This table records the bulk modulus and volume per atom calculated for 8 crystals that contain selenium. MACE was used with MACE-MPA-0 throughout.

```
crystal        structure  bulk modulus (GPa)  volume per atom (Å³)
SnPb3Te2Se2         C2/m                39.5                  32.2
Pb6Te5Se           P-3m1                39.2                  34.5
AlGaAg2Se4           I-4                48.3                  25.6
ScInSe3         P6_3/mmc                53.5                  27.3
HfWTe2Se2           P2/m                25.7                  25.9
NiSe           NiAs type               112.6                  15.6
CaTiSeO2          P4/mmm               100.6                  16.0
Zn4Cd2Te2SeS3         Cm                46.2                  25.8
```

- No crystal in the table had a bulk modulus above that of NiSe, which was 112.6 GPa, or below that of HfWTe2Se2, which was 25.7 GPa.
- Crystals with a higher bulk modulus mostly had a smaller volume per atom.
- One counterexample was SnPb3Te2Se2, whose bulk modulus of 39.5 GPa was higher than that of HfWTe2Se2, at 25.7 GPa. Its volume per atom, 32.2 Å³, was nevertheless larger than the 25.9 Å³ found for HfWTe2Se2.
- Another exception concerned ScInSe3 and Zn4Cd2Te2SeS3. Although ScInSe3 had the higher bulk modulus, at 53.5 GPa against 46.2 GPa, its volume per atom was larger, at 27.3 Å³ against 25.8 Å³ for Zn4Cd2Te2SeS3.